### Densities of states near the Fermi level for a set of crystals of three elements

We calculated the densities of states near the Fermi level of 6 crystals of three elements with LDA. The runs were done in Elk 10.4.9. The table shows the results. Before these calculations, the structures were relaxed with PBE. The mean atomic mass comes from the formula, not from the calculations.

```json
[
  {"crystal": "V3Al2Mo3", "structure": "Pmm2", "mean atomic mass (u)": 61.83, "DOS within 0.2 eV of the Fermi level (states/eV per atom)": 1.019},
  {"crystal": "CaCoO2", "structure": "P4/mmm", "mean atomic mass (u)": 32.75, "DOS within 0.2 eV of the Fermi level (states/eV per atom)": 0.775},
  {"crystal": "NbMoN2", "structure": "P-6m2", "mean atomic mass (u)": 54.22, "DOS within 0.2 eV of the Fermi level (states/eV per atom)": 0.462},
  {"crystal": "Na2InTl", "structure": "F-43m", "mean atomic mass (u)": 91.30, "DOS within 0.2 eV of the Fermi level (states/eV per atom)": 0.334},
  {"crystal": "K2InTl", "structure": "F-43m", "mean atomic mass (u)": 99.35, "DOS within 0.2 eV of the Fermi level (states/eV per atom)": 0.272},
  {"crystal": "Li2InTl", "structure": "F-43m", "mean atomic mass (u)": 83.27, "DOS within 0.2 eV of the Fermi level (states/eV per atom)": 0.247}
]
```

The density of states near the Fermi level and the mean atomic mass tend to move in opposite directions. A higher density of states near the Fermi level mostly goes with a lower mean atomic mass. Compare V3Al2Mo3 and CaCoO2. V3Al2Mo3 has a higher density of states near the Fermi level, 1.019 states/eV per atom against 0.775 states/eV per atom. Yet its mean atomic mass is higher, 61.83 u against 32.75 u. The mean density of states near the Fermi level is 0.284 states/eV per atom for the crystals that contain indium. There are 3 of them. The mean for all other crystals is 0.752 states/eV per atom.